### A table of volume per atom and density for crystals of space group Cm

What the table holds is the volume per atom and density of 9 crystals of space group Cm, and every value comes from a PBE calculation run in VASP.

<table>
<tr><th>crystal</th><th>volume per atom (Å³)</th><th>density (g/cm³)</th></tr>
<tr><td>AlGa3SbAs3</td><td>25.261</td><td>4.788</td></tr>
<tr><td>Y3ScZrHfO10</td><td>15.258</td><td>5.043</td></tr>
<tr><td>AlGaIn2Sb3As</td><td>31.526</td><td>5.047</td></tr>
<tr><td>AlGa2In2Sb5</td><td>32.509</td><td>5.133</td></tr>
<tr><td>Sc2AlBN4</td><td>11.405</td><td>3.344</td></tr>
<tr><td>Al2Ga2AsP2N</td><td>18.453</td><td>3.873</td></tr>
<tr><td>AlBAs2</td><td>18.389</td><td>4.236</td></tr>
<tr><td>Y2Sc3Al3N8</td><td>11.600</td><td>4.524</td></tr>
<tr><td>La4TeS3O4</td><td>20.716</td><td>5.634</td></tr>
</table>

As a rough rule in this table, a larger volume per atom goes along with a higher density, with some exceptions. Not every pair fits. With 31.526 Å³, AlGaIn2Sb3As has a larger volume per atom than La4TeS3O4 (20.716 Å³), and still its density of 5.047 g/cm³ is lower than that of La4TeS3O4, 5.634 g/cm³.

Next, Al2Ga2AsP2N and Y3ScZrHfO10 give us one more exception. Even though Al2Ga2AsP2N has the larger volume per atom (18.453 Å³, compared with 15.258 Å³ for Y3ScZrHfO10), the density of Al2Ga2AsP2N is lower, at 3.873 g/cm³ against 5.043 g/cm³. Here the relation is simple. Density equals mean atomic mass over volume per atom, and with u and Å³ the factor 1.6605 converts the result to g/cm³. Here's one grouping: 3 crystals that contain nitrogen, with a mean density of 3.914 g/cm³, and the others, with a mean of 4.980 g/cm³.

Here the calculations say nothing about whether each crystal can be made. Some of them exist only on paper.